This table gathers calculated volume per atom and elastic constant C11 for 13 crystals of space group P-43m. The calculations were done in UPET 0.3.1 with PET-MAD-S 1.6.

| crystal | volume per atom (Å³) | C11 (GPa) |
|---|---|---|
| CuAg3I4 | 33.152 | 35.94 |
| Y4As2Te3 | 37.575 | 39.88 |
| GaIn3Sb4 | 33.418 | 62.58 |
| BaNaGa3P4 | 26.017 | 63.07 |
| Zn3CdSe4 | 24.171 | 78.57 |
| Al4Sb3As | 27.809 | 80.69 |
| SiGe4Sn3 | 26.852 | 82.57 |
| Y4P2S3 | 29.582 | 91.71 |
| Ga4Sb3N | 23.514 | 93.21 |
| NbCu3S4 | 20.784 | 94.34 |
| Ti4PdPt3Sn4 | 19.743 | 196.88 |
| YGa3N4 | 12.917 | 214.51 |
| SiC7 | 6.871 | 770.20 |

The largest volume per atom belongs to Y4As2Te3 (37.575 Å³). The smallest volume per atom belongs to SiC7 (6.871 Å³). On the whole, the volume per atom goes down as the elastic constant C11 goes up: where the elastic constant C11 is higher, the volume per atom tends to be smaller. Not every pair fits. Y4P2S3 has an elastic constant C11 of 91.71 GPa and BaNaGa3P4 one of 63.07 GPa, so the elastic constant C11 of Y4P2S3 is higher, but the volume per atom of Y4P2S3 is larger: 29.582 Å³, compared with 26.017 Å³ for BaNaGa3P4. A similar exception appears for SiGe4Sn3 and Zn3CdSe4. Here the elastic constant C11 of SiGe4Sn3 is higher, 82.57 GPa against 78.57 GPa for Zn3CdSe4, but the volume per atom of SiGe4Sn3 is larger: 26.852 Å³ compared with 24.171 Å³.